### Calculated density, band gap and mean nearest-neighbour distance of crystals that contain bromine

The table lists the density, band gap and mean nearest-neighbour distance of 7 crystals that contain bromine, calculated with RPBE+D3 in VASP 6.6.1.

| crystal | structure | density (g/cm³) | band gap (eV) | mean nearest-neighbour distance (Å) |
|---|---|---|---|---|
| Li2BrCl | P4/mmm | 2.815 | 5.728 | 2.6620 |
| LiBr | zinc blende | 2.892 | 5.316 | 2.5301 |
| LiBr | NiAs type | 3.434 | 5.049 | 2.7594 |
| LiBr | rock salt | 3.462 | 5.170 | 2.7514 |
| CuBr | zinc blende | 5.289 | 0.647 | 2.4456 |
| AuBr | zinc blende | 7.595 | 0.000 | 2.6989 |
| BiBrO | P4/nmm | 7.701 | 2.200 | 2.6509 |

A higher density mostly goes with a smaller band gap. LiBr (rock salt) departs from this trend: its density of 3.462 g/cm³ exceeds the 3.434 g/cm³ of LiBr (NiAs type), yet its band gap of 5.170 eV is larger than the 5.049 eV of LiBr (NiAs type). For the 4 crystals that contain lithium, the band gap averages 5.316 eV, compared with 0.949 eV for the rest. Li2BrCl has the largest band gap in the table at 5.728 eV, while AuBr has the smallest at 0.000 eV.